Below are the change in volume per atom and distance to the site's neighbours of 8 point defects in crystals that contain mercury. These were computed, not measured. We used r2SCAN+SOC as run in the unnamed code.

```
crystal      crystal structure                      defect  change in volume (%)  mean distance to neighbours (Å)
Cd3Hg2SeS4               I-4m2  Sb-doped, cell of 30 atoms                  2.04                             2.65
HgS                zinc blende                    6.25% Cl                  1.93                             2.90
Cu2HgGeS4               Pmn2_1  In-doped, cell of 32 atoms                  1.78                             2.46
Cu2HgSiTe4               I-42m  In-doped, cell of 40 atoms                  1.34                             2.78
ZnHgSn2Sb4                 I-4                      20% Tl                  1.11                             2.89
MgZn2Hg2Te5              I-4m2  Al-doped, cell of 50 atoms                  0.28                             2.66
CdHgTeS                  P-4m2                      25% Ga                 −0.87                             2.50
Cu2HgSnTe4               I-42m  Zn-doped, cell of 32 atoms                 −1.25                             2.69
```

Sb-doped Cd3Hg2SeS4 had the largest change in volume per atom in the table, 2.04 %. Zn-doped Cu2HgSnTe4 had the smallest, −1.25 %. We looked for a link between change in volume per atom and distance to the site's neighbours. The table showed none that was clear. The mean change in volume per atom was −0.12 % for the 4 crystals that contain tellurium. It was 1.72 % for all other crystals.